## A table of minimum direct gap and electron affinity for single layers

Below are calculated values of the minimum direct gap and electron affinity for 9 single layers, obtained with rSCAN in GPAW. Before the calculations, the structures were relaxed with a different method, PBEsol.

```
crystal,minimum direct gap (eV),electron affinity (eV)
InCl3,4.641,3.99
BiCl3,3.809,4.22
CaHgCl4,3.350,4.80
CdHgBr4,2.831,4.55
SnI2,2.692,3.70
WO2,2.174,5.07
CoPS4,1.423,4.94
ZrHfSnSe6,1.160,5.55
TiSeS,1.139,5.77
```

On the whole, crystals with a larger electron affinity tend to have a smaller minimum direct gap, although the trend is not without exceptions. BiCl3 and SnI2 run against this tendency. Although the electron affinity of BiCl3 is larger, 4.22 eV as against 3.70 eV, its minimum direct gap (3.809 eV) is larger than that of SnI2 (2.692 eV). Taken as a group, the 3 crystals that contain chlorine average 3.933 eV in minimum direct gap, against 1.903 eV for all other entries.